Here we collect the density of states near the Fermi level, surface energy and mean nearest-neighbour distance of 10 films with (001) faces. Every value was calculated with PBEsol, using VASP 6.6.1.

| crystal | crystal structure | film | DOS within 0.2 eV of the Fermi level (states/eV per atom) | surface energy (J/m²) | mean nearest-neighbour distance (Å) |
|---|---|---|---|---|---|
| NiS(001) | rock salt | 4.7 Å | 0.97 | 0.4 | 2.16 |
| GaP(001) | rock salt | 10.2 Å | 0.50 | 0.5 | 2.47 |
| Ni3Sn2Bi2(001) | C2/m | 15.6 Å | 0.52 | 0.7 | 2.59 |
| NiPdSi2(001) | P2_1 | 13.9 Å | 0.40 | 0.8 | 2.39 |
| Hf2NbN3(001) | Cmcm | 8.9 Å | 0.39 | 1.6 | 2.17 |
| CoNiSi4(001) | C2/m | 6.4 Å | 0.41 | 2.0 | 2.28 |
| Ti2N(001) | I4_1/amd | 13.2 Å | 0.58 | 2.2 | 2.04 |
| CoIr2(001) | C2/c | 6.5 Å | 1.29 | 2.5 | 2.57 |
| Ta2NbSi6(001) | C222 | 19.7 Å | 0.56 | 2.6 | 2.57 |
| FeB(001) | Pnma | 4.0 Å | 0.41 | 3.2 | 1.86 |

No crystal here goes above the density of states near the Fermi level of CoIr2(001), which is 1.29 states/eV per atom, or below that of Hf2NbN3(001), which is 0.39 states/eV per atom. The density of states near the Fermi level does not follow the mean nearest-neighbour distance in any obvious way across this set of crystals. With mean nearest-neighbour distance values of 2.59 Å and 2.57 Å, Ni3Sn2Bi2(001) and CoIr2(001) are hard to tell apart, but their density of states near the Fermi level of 0.52 states/eV per atom and 1.29 states/eV per atom sets them clearly apart.